### Calculated shear modulus, transverse speed of sound and mean nearest-neighbour distance for crystals of four elements

Using MACE with MACE-MPA-0+D3(BJ), the shear modulus, transverse speed of sound and mean nearest-neighbour distance were calculated for 9 crystals of four elements. The table shows the results. One column is not a calculated result: the mean atomic mass, which is fixed by the formula.

\begin{tabular}{lrrrrr}
\hline
crystal & structure & shear modulus (GPa) & mean atomic mass (u) & transverse speed of sound (km/s) & mean nearest-neighbour distance (Å) \\
\hline
Ba3Zr2TiO9 & P-3m1 & 91.12 & 52.4 & 3.88 & 2.219 \\
AlIn5WO12 & P1 & 61.11 & 51.4 & 2.94 & 1.988 \\
Sr6SnPbO2 & P4/mmm & 38.61 & 88.4 & 2.65 & 2.764 \\
ScInCu2O4 & P2/m & 35.90 & 43.9 & 2.57 & 1.919 \\
Sr2Ca2As2O & I4/mmm & 33.13 & 60.2 & 2.91 & 2.622 \\
Zn2Sn2As3P & C2 & 27.44 & 78.0 & 2.28 & 2.445 \\
Ga2In2Sb3As & Pmm2 & 20.85 & 101.2 & 1.93 & 2.626 \\
Na2Sb2TeSe3 & Pm & 19.93 & 81.8 & 1.97 & 2.907 \\
Cs3RbAs4O8 & Pm & 8.34 & 57.0 & 1.39 & 2.074 \\
\hline
\end{tabular}

Looking at the shear modulus column, the highest value belongs to Ba3Zr2TiO9 (91.12 GPa) and the lowest to Cs3RbAs4O8 (8.34 GPa). In most cases, a crystal with a higher shear modulus also has a higher transverse speed of sound. Compare Sr6SnPbO2 with Sr2Ca2As2O. The shear modulus of Sr6SnPbO2 is higher (38.61 GPa against 33.13 GPa), while its transverse speed of sound is lower (2.65 km/s against 2.91 km/s). The 4 crystals that contain arsenic have a mean shear modulus of 22.44 GPa. For the others, the mean is 49.33 GPa. Some of the crystals here exist only on paper, and calculations such as these do not reveal which of them can be made.